Data set of mean nearest-neighbour distance and density for crystals of space group P-6m2

For 10 crystals of space group P-6m2, the table reports the mean nearest-neighbour distance and density. These are calculated values: LAMMPS 22 Jul 2025 was used with EAM throughout. Unlike the other columns, the mean atomic mass was not calculated but taken from the formula of each crystal.

```
crystal  mean nearest-neighbour distance (Å)  density (g/cm³)  mean atomic mass (u)
AgAu2Pd                                 2.81            15.44                   152
TiCo4W                                  2.50            10.00                    78
FeCo2Ni                                 2.51             8.65                    58
Cu3Au                                   2.61            11.90                    97
AlNi3                                   2.50             7.26                    51
AgAu4Pd                                 2.68            16.45                   167
FeCo2Pt                                 2.51            12.74                    92
TiAu                                    2.91            11.54                   122
FeCo2Pd                                 2.53             9.45                    70
FeNi3                                   2.50             8.64                    58
```

The series FeCo2Ni 2.51 Å, FeCo2Pd 2.53 Å, FeCo2Pt 2.51 Å replaces one element by the next heavier member of its group each time. The mean nearest-neighbour distance does not change in one direction throughout. As a general tendency, the mean atomic mass is higher where the mean nearest-neighbour distance is larger. Not every pair follows the trend. FeCo2Ni, whose mean nearest-neighbour distance is larger than that of TiCo4W (2.51 Å versus 2.50 Å), has a mean atomic mass of 58 u, which is lower than the 78 u found for TiCo4W.